Using the unnamed code with PBEsol, I calculated the distance to the site's neighbours, maximum atomic spin moment and change in volume per atom of 10 chromium-doped crystals, as listed below.

```
crystal   crystal structure                      defect  mean distance to neighbours (Å)  max. spin moment of an atom (μB)  change in volume (%)
MnGa2Se4                I-4  Cr-doped, cell of 35 atoms                           2.4649                               4.2                   0.3
CaF2               fluorite  Cr-doped, cell of 24 atoms                           2.2995                               3.4                  -0.8
BiFeO3                  R3c  Cr-doped, cell of 30 atoms                           1.9627                               3.6                  -0.6
InGaZnO4                R3m  Cr-doped, cell of 28 atoms                           2.0308                               2.6                  -2.5
GaCuSe2               I-42d  Cr-doped, cell of 32 atoms                           2.4844                               3.7                   1.4
Rh2WO6             P4_2/mnm  Cr-doped, cell of 36 atoms                           1.9087                               1.4                  -1.5
NiMoO4                 P2/c  Cr-doped, cell of 24 atoms                           1.9514                               2.3                  -0.1
FeSb2                I4/mcm  Cr-doped, cell of 24 atoms                           2.7838                               1.9                   0.9
SnO2               P4_2/mnm  Cr-doped, cell of 24 atoms                           1.9402                               1.8                  -2.9
NbC               rock salt  Cr-doped, cell of 32 atoms                           2.1648                               1.4                  -1.2
```

The smallest change in volume per atom belonged to Cr-doped SnO2 (-2.9 %) and the largest change in volume per atom to Cr-doped GaCuSe2 (1.4 %). There was a general tendency for a larger change in volume per atom to go with a larger distance to the site's neighbours.

One exception was Cr-doped NiMoO4: its change in volume per atom was larger than that of Cr-doped NbC (-0.1 % against -1.2 %), yet its distance to the site's neighbours was smaller (1.9514 Å against 2.1648 Å). Averaged over the 5 crystals that contain oxygen, the change in volume per atom was -1.5 %. For the others the mean was 0.1 %.